Distance to the site's neighbours and change in volume per atom of point defects in crystals that contain sulfur

We calculated the distance to the site's neighbours and change in volume per atom of 13 point defects in crystals that contain sulfur with PET-OMat-S in UPET. The table gives the values.

```
crystal	crystal structure	defect	mean distance to neighbours (Å)	change in volume (%)
GePbTeS	R3m	25% As	2.5910	-3.20
GeSnTeS	R3m	25% P	2.8369	-2.40
CdS	wurtzite	Hg-doped, cell of 36 atoms	2.5964	0.17
ZnCd2S3	P3m1	5.56% P	2.4814	0.19
Ge4TeSe2S	R3m	Cl-doped, cell of 32 atoms	2.8763	0.19
Mg4TeS3	Pm	Bi-doped, cell of 32 atoms	2.8491	0.28
Li2S	Immm	Cl-doped, +3.6% biaxial strain in the (110) plane, cell of 48 atoms	2.6907	0.91
MgCdSeS	Pmm2	Br-doped, cell of 32 atoms	2.8495	1.08
ZnCd3Se2S2	Pmm2	25% As	2.6097	1.86
Cu3PS4	Pmn2_1	6.25% Sb	2.5149	2.52
PaSO	half-Heusler	As-doped, cell of 24 atoms	2.7902	2.82
CoSO4	Cmcm	H-doped, cell of 36 atoms	1.3610	5.56
Zn2BeS3	P3m1	25% In	2.6661	6.28
```

Of the crystals in the table, Zn2BeS3 with 25% In had the largest change in volume per atom, at 6.28 %, and GePbTeS with 25% As the smallest change in volume per atom, at -3.20 %. The values did not reveal any clear link between the distance to the site's neighbours and the change in volume per atom. With a distance to the site's neighbours of 2.5910 Å for GePbTeS with 25% As and 2.6097 Å for ZnCd3Se2S2 with 25% As, the two crystals were close in distance to the site's neighbours, yet their change in volume per atom came out clearly apart, at -3.20 % and 1.86 %.